The values in the table are computed ones: the maximum shift of a host atom, maximum atomic spin moment, defect formation energy and gap between filled and empty levels of 6 point defects in crystals that contain hafnium, from PBEsol runs in VASP 6.6.1.

```
crystal,crystal structure,defect,max. shift of a host atom (Å),max. spin moment of an atom (μB),defect formation energy (eV),gap between filled and empty levels (eV)
Li2HfMoO6,R3,"F interstitial, cell of 41 atoms",1.7,0.39,-0.29,0.90
Mg4HfN4,P-43m,"N interstitial, cell of 37 atoms",0.6,0.30,1.62,0.10
Y2HfTiO7,Cm,"Li interstitial, cell of 34 atoms",0.2,0.58,0.23,0.07
ZrHfO4,I-4m2,"Hf vacancy, cell of 29 atoms",0.2,0.53,18.32,0.37
ZrHfGe2O8,I-4m2,"Ge vacancy (site 2 of 2), cell of 35 atoms",0.1,0.69,11.58,0.00
HfSn3O8,Pmmm,"Sn vacancy (site 3 of 3), cell of 23 atoms",0.1,0.47,12.63,0.00
```

Crystals with a larger maximum shift of a host atom tend to have a larger gap between filled and empty levels as well, though this is not a strict rule. The tendency does not hold for the N interstitial in Mg4HfN4 and the Hf vacancy in ZrHfO4. The maximum shift of a host atom of the N interstitial in Mg4HfN4 is larger, 0.6 Å compared with 0.2 Å, but its gap between filled and empty levels, 0.10 eV, is smaller than that of the Hf vacancy in ZrHfO4, 0.37 eV. The defect energies are for neutral defects, with atoms exchanged with the pure elements.